For each of the 9 crystals that contain oxygen below, the electronic permittivity and effective electron mass were calculated with PBEsol, using VASP.

| crystal | electronic relative permittivity | electron mass (mₑ) |
|---|---|---|
| SiGeSn2O8 (I-4m2) | 4.21 | 0.2 |
| SnO2 (I-42d) | 3.03 | 0.5 |
| CsRb5O6 (Imm2) | 2.87 | 0.6 |
| ZrSi2GeO8 (P2/m) | 4.36 | 0.7 |
| Lu2Ti2O7 (Fd-3m) | 6.12 | 0.9 |
| AgNbO3 (R3c) | 7.25 | 1.1 |
| YScAl2O6 (Imm2) | 4.39 | 1.4 |
| LuYTa2O8 (P2) | 4.73 | 1.8 |
| ScTaSiGeO8 (I-4m2) | 4.56 | 1.8 |

Although the electronic permittivity is nearly equal for ZrSi2GeO8 and YScAl2O6 (4.36 against 4.39), their effective electron mass differs markedly: 0.7 mₑ against 1.4 mₑ. On the whole, the effective electron mass tends to be larger where the electronic permittivity is higher. Compare AgNbO3 and ScTaSiGeO8: the electronic permittivity is higher for AgNbO3 (7.25 as opposed to 4.56), yet the effective electron mass of AgNbO3 is smaller, at 1.1 mₑ against 1.8 mₑ.